For 11 crystals of two elements I computed the elastic constant C44, Poisson's ratio and bulk modulus with PBE. The calculations were carried out in Quantum ESPRESSO 7.5, and the table summarizes the results. I obtained the mean atomic mass from the chemical formula alone, not from the calculations.

```
crystal,structure,C44 (GPa),Poisson's ratio,mean atomic mass (u),bulk modulus (GPa)
La3Sn,Cu3Au type,30,0.2690,134,43.2
ScGa3,Cu3Au type,33,0.2865,64,72.2
BaSi2,P4_332,43,0.2345,64,52.8
SiGe,P-6m2,43,0.2025,50,74.1
SrSi2,P4_332,44,0.2805,48,57.9
ZrCd3,Cu3Au type,51,0.3194,107,77.1
In2O3,R-3c,54,0.3214,56,145.0
InNi,CsCl type,60,0.3503,87,117.0
PtAs2,Pa-3,67,0.2484,115,138.6
NiO,R-3m,89,0.3344,37,194.0
BeO,wurtzite,137,0.2070,13,210.7
```

As a rule, though not without exception, a crystal with a higher elastic constant C44 also has a higher bulk modulus here. The trend breaks down for BaSi2 relative to ScGa3. Its elastic constant C44 is higher, at 43 GPa against 33 GPa, but its bulk modulus is lower, at 52.8 GPa against 72.2 GPa. Averaged over the 3 crystals that contain oxygen, the elastic constant C44 is 93 GPa. For the other crystals the mean is 46 GPa.